For 9 scandium vacancies, the maximum atomic spin moment and maximum gap near the Fermi level were calculated with LDA in CP2K and are given below. Before these calculations, all structures were relaxed with PBEsol.

```json
[
  {"crystal": "Sc2AlInO6", "crystal structure": "R3", "defect": "Sc vacancy (site 1 of 2), cell of 39 atoms", "max. spin moment of an atom (μB)": 0.532, "max. gap near the Fermi level (eV)": 3.3},
  {"crystal": "ScAlO3", "crystal structure": "R3c", "defect": "Sc vacancy, cell of 39 atoms", "max. spin moment of an atom (μB)": 0.479, "max. gap near the Fermi level (eV)": 4.2},
  {"crystal": "Sc2SnPbO6", "crystal structure": "R3", "defect": "Sc vacancy (site 2 of 2), cell of 29 atoms", "max. spin moment of an atom (μB)": 0.318, "max. gap near the Fermi level (eV)": 1.2},
  {"crystal": "ScAl2InN4", "crystal structure": "I-4", "defect": "Sc vacancy, cell of 31 atoms", "max. spin moment of an atom (μB)": 0.250, "max. gap near the Fermi level (eV)": 1.2},
  {"crystal": "ScAl3O6", "crystal structure": "R3", "defect": "Sc vacancy, cell of 39 atoms", "max. spin moment of an atom (μB)": 0.495, "max. gap near the Fermi level (eV)": 4.6},
  {"crystal": "ScGa2InO6", "crystal structure": "R3", "defect": "Sc vacancy, cell of 39 atoms", "max. spin moment of an atom (μB)": 0.471, "max. gap near the Fermi level (eV)": 2.4},
  {"crystal": "ScAl2InO6", "crystal structure": "R3", "defect": "Sc vacancy, cell of 39 atoms", "max. spin moment of an atom (μB)": 0.477, "max. gap near the Fermi level (eV)": 2.8},
  {"crystal": "ScGaInN3", "crystal structure": "Imm2", "defect": "Sc vacancy, −2.4% biaxial strain in the (001) plane, cell of 29 atoms", "max. spin moment of an atom (μB)": 0.749, "max. gap near the Fermi level (eV)": 0.7},
  {"crystal": "Sc2GaInO6", "crystal structure": "R3", "defect": "Sc vacancy (site 1 of 2), cell of 39 atoms", "max. spin moment of an atom (μB)": 0.458, "max. gap near the Fermi level (eV)": 3.4}
]
```

In the table, the Sc vacancy in ScAl2InN4 has the smallest maximum atomic spin moment, 0.250 μB, and the Sc vacancy in ScGaInN3 the largest, 0.749 μB. The maximum gap near the Fermi level does not follow the maximum atomic spin moment in any clear way.

A similar maximum atomic spin moment does not imply a similar maximum gap near the Fermi level: the Sc vacancy in ScAlO3 has 0.479 μB and 4.2 eV, the Sc vacancy in ScGa2InO6 has 0.471 μB and 2.4 eV. The mean maximum atomic spin moment is 0.559 μB for the 3 crystals that contain gallium and 0.425 μB for all others.